Films that contain nickel: density of states near the Fermi level and net spin moment per atom

Set: 7 films that contain nickel. Quantities: density of states near the Fermi level and net spin moment per atom. Source: r2SCAN+rVV10 calculations in the unnamed plane-wave code. The input structures had been relaxed with PBE first.

| crystal | crystal structure | film | DOS within 0.2 eV of the Fermi level (states/eV per atom) | net moment per atom (μB) |
|---|---|---|---|---|
| TiZn2Ni2Au(110) | P4mm | 8.4 Å | 0.577 | 0.051 |
| HfCo2Ni2As2(001) | – | 8 Å, Co at the surface | 0.830 | 0.536 |
| Ni3Ir(11-20) | R-3m | 5.2 Å | 1.108 | 0.848 |
| NiPdRh(0001) | – | 14 Å, Ni at the surface | 1.067 | 0.852 |
| Fe3CoNiPd(010) | Amm2 | 5.6 Å | 0.818 | 2.028 |
| MnCo2Ni(110) | Pmm2 | 6.1 Å | 0.816 | 2.043 |
| Fe2CoNi(010) | Cm | 7.5 Å | 0.704 | 2.109 |

No clear trend links the density of states near the Fermi level to the net spin moment per atom here.